For 8 crystals that contain molybdenum, the elastic constant C33, density and Young's modulus were calculated with r2SCAN using the unnamed code, and the results are given in the following table.

```
crystal             C33 (GPa)  density (g/cm³)  Young's modulus (GPa)
TaNbMoP3 (P3m1)        439.96             8.32                    329
VMoC (P3m1)            478.89             7.57                    382
CrMoC2 (P4/mmm)        719.10             7.30                    447
Al10WMo (P312)         306.69             5.03                    257
Mo2AsN (P-6m2)         527.97             9.06                    345
MoO3 (P6/mmm)          544.25             4.02                    277
In2MoO6 (P4_2/mnm)     377.79             6.32                    198
WMoC (I4_1md)          524.87            13.14                    470
```

No crystal in the table exceeded WMoC in density (13.14 g/cm³), and none fell below MoO3 (4.02 g/cm³). The density and the Young's modulus generally rose together: a higher density mostly went with a higher Young's modulus. This tendency did not hold for TaNbMoP3 and CrMoC2. Although TaNbMoP3 had the higher density (8.32 g/cm³ against 7.30 g/cm³), its Young's modulus of 329 GPa was lower than the 447 GPa of CrMoC2. The 3 crystals that contain carbon had a mean density of 9.34 g/cm³, compared with 6.55 g/cm³ for the others.